### Table: mean nearest-neighbour distance and transverse speed of sound of crystals that contain aluminium

The following table covers 8 crystals that contain aluminium. It shows their calculated mean nearest-neighbour distance and transverse speed of sound, obtained with r2SCAN in VASP.

```
crystal               mean nearest-neighbour distance (Å)  transverse speed of sound (km/s)
AlB3N4 (Amm2)                                        1.60                             8.121
Ca2NbAlO6 (Fm-3m)                                    2.05                             5.106
MgAlGaO4 (Imma)                                      1.94                             4.659
Y2AlN3 (Immm)                                        2.23                             4.290
AlGaAsP (I2_12_12_1)                                 2.39                             3.615
Al3GaSb2As2 (Pm)                                     2.53                             2.934
Al2Pd (antifluorite)                                 2.55                             2.724
AlInBi2 (P-4m2)                                      2.81                             1.734
```

For the transverse speed of sound, the two ends of the range are AlB3N4 and AlInBi2. AlB3N4 sits at the top with 8.121 km/s, and AlInBi2 sits at the bottom with 1.734 km/s. For most crystals here, the transverse speed of sound and the mean nearest-neighbour distance change in opposite directions. A higher transverse speed of sound usually comes with a smaller mean nearest-neighbour distance. Not every pair fits. Compare Ca2NbAlO6 (transverse speed of sound 5.106 km/s, mean nearest-neighbour distance 2.05 Å) with MgAlGaO4 (transverse speed of sound 4.659 km/s, mean nearest-neighbour distance 1.94 Å). The transverse speed of sound is higher for Ca2NbAlO6, and yet the mean nearest-neighbour distance is larger.